The bulk modulus, formation energy, density and longitudinal speed of sound in the following table were computed in UPET with PET-OMAD-S, for 10 crystals of three elements.

```
crystal       structure  bulk modulus (GPa)  formation energy (eV/atom)  density (g/cm³)  longitudinal speed of sound (km/s)
Ge7Sn3Pb2            Cm               46.67                       0.143            6.198                                 3.5
GaIn4Sb5          I-4m2               41.84                      −0.077            5.665                                 3.5
Mg3CuAg4           C222               80.21                      −0.141            7.102                                 4.1
HgCdSe2            P3m1               50.58                      −0.379            6.866                                 3.2
LiCdAs     half-Heusler               47.89                      −0.469            5.325                                 4.0
Hf2SiC           Pmc2_1              190.54                      −0.482           11.876                                 5.3
NaLiTe           P4/nmm               23.67                      −0.990            3.568                                 3.5
Nb6AsP5            Imm2              173.67                      −1.040            6.876                                 6.5
Sr3PbTe4          Pm-3m               34.74                      −1.396            5.746                                 3.3
YSc2N3            P-3m1              187.12                      −1.982            5.023                                 8.7
```

As a rule, a higher longitudinal speed of sound goes with a higher bulk modulus in this table, with some exceptions. Compare GaIn4Sb5 and HgCdSe2: the longitudinal speed of sound is higher for GaIn4Sb5 (3.5 km/s, against 3.2 km/s), but the bulk modulus is lower (41.84 GPa, against 50.58 GPa).